### Calculated defect formation energy, maximum gap near the Fermi level, maximum shift of a host atom and outward shift of the neighbours of sodium vacancies

For 15 sodium vacancies, the table gives the defect formation energy, maximum gap near the Fermi level, maximum shift of a host atom and outward shift of the neighbours as calculated with PBEsol in GPAW.

| crystal | crystal structure | defect | defect formation energy (eV) | max. gap near the Fermi level (eV) | max. shift of a host atom (Å) | mean outward shift of neighbours (Å) |
|---|---|---|---|---|---|---|
| Na3AlGeSe | Ima2 | Na vacancy (6-fold site), cell of 23 atoms | 1.116 | 0.41 | 0.442 | 0.0 |
| Na6AsPSe8 | P-4 | Na vacancy (site 3 of 4), cell of 31 atoms | 2.536 | 0.62 | 0.466 | 0.0 |
| Na2MgZnAs2 | P-4m2 | Na vacancy, −2% biaxial strain in the (001) plane, cell of 23 atoms | 1.518 | 0.63 | 0.123 | 0.0 |
| NaCoO2 | P6_3/mmc | Na vacancy, cell of 31 atoms | 1.576 | 0.70 | 0.050 | 0.0 |
| Na2MnCl4 | Pbam | Na vacancy, cell of 27 atoms | 2.990 | 1.40 | 0.343 | 0.1 |
| Na3AlP2 | Ibam | Na vacancy (6-fold site), cell of 23 atoms | 1.758 | 1.49 | 0.445 | 0.1 |
| Na6LiAgS4 | C2/m | Na vacancy (4-fold site), cell of 23 atoms | 3.177 | 2.35 | 0.751 | 0.3 |
| Na2S | antifluorite | Na vacancy, cell of 47 atoms | 1.377 | 2.44 | 0.214 | 0.2 |
| K3Na3B2S6 | P-1 | Na vacancy (8-fold site), cell of 27 atoms | 3.007 | 2.60 | 0.576 | 0.1 |
| BaNa2S2 | P-3m1 | Na vacancy, cell of 29 atoms | 2.974 | 2.98 | 0.264 | 0.2 |
| NaH | rock salt | Na vacancy, cell of 53 atoms | 2.657 | 3.62 | 0.171 | 0.2 |
| NaI | rock salt | Na vacancy, cell of 31 atoms | 3.653 | 3.65 | 0.055 | 0.1 |
| NaBH4 | P4_2/nmc | Na vacancy, cell of 23 atoms | 4.294 | 4.03 | 0.778 | 0.0 |
| Cs2NaCl3 | P-3m1 | Na vacancy, cell of 23 atoms | 4.771 | 4.74 | 0.231 | 0.2 |
| NaCl | rock salt | Na vacancy, cell of 31 atoms | 5.033 | 5.14 | 0.085 | 0.1 |

The Na vacancy in NaBH4 shows the largest maximum shift of a host atom in the table, at 0.778 Å, while the Na vacancy in NaCoO2 has the smallest, at 0.050 Å. In this table, maximum gap near the Fermi level and maximum shift of a host atom show no clear relation. The Na vacancy in Na6AsPSe8 and the Na vacancy in Na2MgZnAs2 show that a similar maximum gap near the Fermi level (0.62 eV and 0.63 eV) can go with clearly different maximum shifts of a host atom (0.466 Å and 0.123 Å). All defects here carry no charge. We take their energies for atoms exchanged with the pure elements.